Below you find the longitudinal speed of sound, shear modulus, density and formation energy of 11 crystals of four elements. None of these values were measured. They were calculated with SevenNet-l3i5 in SevenNet.

```json
[
  {"crystal": "HfNbCN (P3m1)", "longitudinal speed of sound (km/s)": 6.7, "shear modulus (GPa)": 133.75, "density (g/cm³)": 10.517, "formation energy (eV/atom)": -1.105},
  {"crystal": "TiTaSiC (R3m)", "longitudinal speed of sound (km/s)": 5.5, "shear modulus (GPa)": 68.70, "density (g/cm³)": 8.359, "formation energy (eV/atom)": -0.741},
  {"crystal": "BaSrHf2O6 (P4/mmm)", "longitudinal speed of sound (km/s)": 6.1, "shear modulus (GPa)": 96.66, "density (g/cm³)": 7.754, "formation energy (eV/atom)": -3.375},
  {"crystal": "Ni2PtSi4Ge (P2/m)", "longitudinal speed of sound (km/s)": 5.3, "shear modulus (GPa)": 41.19, "density (g/cm³)": 7.058, "formation energy (eV/atom)": -0.314},
  {"crystal": "Sr2ZrHfO6 (Pmm2)", "longitudinal speed of sound (km/s)": 6.1, "shear modulus (GPa)": 65.43, "density (g/cm³)": 6.172, "formation energy (eV/atom)": -3.279},
  {"crystal": "Si2Ge2PbC (Imm2)", "longitudinal speed of sound (km/s)": 4.0, "shear modulus (GPa)": 21.86, "density (g/cm³)": 5.673, "formation energy (eV/atom)": 0.303},
  {"crystal": "B6Sb3As2P (P31m)", "longitudinal speed of sound (km/s)": 6.3, "shear modulus (GPa)": 68.35, "density (g/cm³)": 5.527, "formation energy (eV/atom)": 0.187},
  {"crystal": "LaYNb2O8 (C2)", "longitudinal speed of sound (km/s)": 5.4, "shear modulus (GPa)": 40.05, "density (g/cm³)": 5.521, "formation energy (eV/atom)": -3.086},
  {"crystal": "Sr2TiNbO6 (P4/mmm)", "longitudinal speed of sound (km/s)": 7.2, "shear modulus (GPa)": 81.06, "density (g/cm³)": 5.255, "formation energy (eV/atom)": -2.957},
  {"crystal": "Y3Sc2AlN6 (P2/m)", "longitudinal speed of sound (km/s)": 7.7, "shear modulus (GPa)": 100.51, "density (g/cm³)": 5.077, "formation energy (eV/atom)": -1.586},
  {"crystal": "Mg3AlInO6 (R3m)", "longitudinal speed of sound (km/s)": 7.2, "shear modulus (GPa)": 53.97, "density (g/cm³)": 3.968, "formation energy (eV/atom)": -2.496}
]
```

Which crystal has the highest shear modulus? The answer is HfNbCN, with 133.75 GPa. The lowest shear modulus is found for Si2Ge2PbC, with 21.86 GPa. Now compare the shear modulus with the longitudinal speed of sound. Crystals with a higher shear modulus mostly have a higher longitudinal speed of sound as well. This is a tendency, not a strict rule.

Be careful with this trend. For BaSrHf2O6, the shear modulus is 96.66 GPa and the longitudinal speed of sound is 6.1 km/s. For Mg3AlInO6, the shear modulus is 53.97 GPa and the longitudinal speed of sound is 7.2 km/s. Here the higher shear modulus comes with a longitudinal speed of sound that is lower. Some crystals contain hafnium. There are 3 of them. On average, their shear modulus is 98.61 GPa. For the others, the average is 59.46 GPa.